The transverse speed of sound, shear modulus and density of crystals of space group Pmm2 that contain arsenic

This table collects the calculated transverse speed of sound, shear modulus and density of 12 crystals of space group Pmm2 that contain arsenic. All values come from GFN1-xTB calculations carried out in tblite.

| crystal | transverse speed of sound (km/s) | shear modulus (GPa) | density (g/cm³) |
|---|---|---|---|
| B3AsP2 | 5.9 | 132.70 | 3.798 |
| Al5GaAsP5 | 3.6 | 36.15 | 2.788 |
| Al4AsP3 | 3.7 | 35.88 | 2.671 |
| Al5GaAs3P3 | 3.2 | 33.41 | 3.337 |
| Al5BAs6 | 2.8 | 31.98 | 4.107 |
| Al4As3P | 3.0 | 30.50 | 3.505 |
| Al4As3N | 2.8 | 30.29 | 3.861 |
| Al3Ga3As5N | 2.5 | 28.38 | 4.537 |
| AlGa5As4P2 | 2.5 | 27.84 | 4.419 |
| Al4GaInAs4P2 | 2.6 | 27.55 | 4.044 |
| Al3In3AsP5 | 2.6 | 26.64 | 3.823 |
| In3As2P | 1.8 | 16.41 | 5.283 |

Of the crystals listed, In3As2P has the highest density (5.283 g/cm³) and Al4AsP3 the lowest density (2.671 g/cm³). Where the density is higher, the transverse speed of sound is generally lower. One departure from the tendency involves B3AsP2 and Al5GaAsP5. Although B3AsP2 has the higher density of the two, at 3.798 g/cm³ against 2.788 g/cm³, its transverse speed of sound of 5.9 km/s is higher than the 3.6 km/s of Al5GaAsP5. Taking the 3 crystals that contain indium separately gives a mean density of 4.383 g/cm³, while the remaining crystals average 3.669 g/cm³. A nearly identical density need not mean a similar transverse speed of sound, as B3AsP2 (3.798 g/cm³, 5.9 km/s) and Al3In3AsP5 (3.823 g/cm³, 2.6 km/s) show.